Here are 6 crystals of four elements with their volume per atom and band gap. The values come from optB88-vdW calculations run in SIESTA 5.4.2. The mean atomic mass isn't a calculated result. It follows directly from the formula.

```
crystal     structure  mean atomic mass (u)  volume per atom (Å³)  band gap (eV)
ZnCdH2F2         Cmmm                 36.30                 12.17            1.3
Ca3Ti2SnO9     P4/mmm                 31.91                 12.31            1.9
Al3InAsN3        P3m1                 39.09                 14.88            0.0
Ba2TiPbO6        P4mm                 62.57                 15.03            0.5
CaHgBiF        P4/nmm                117.16                 22.73            0.0
LiLu4GaS8       F-43m                 73.79                 23.07            0.3
```

Going up in band gap, the mean atomic mass mostly goes down: a larger band gap tends to come with a lower mean atomic mass. One exception is LiLu4GaS8 compared with Al3InAsN3: the band gap of LiLu4GaS8 is larger (0.3 eV against 0.0 eV), but its mean atomic mass is higher, at 73.79 u against 39.09 u.

One caveat: these calculations say nothing about whether every crystal here can be made, and some are purely hypothetical.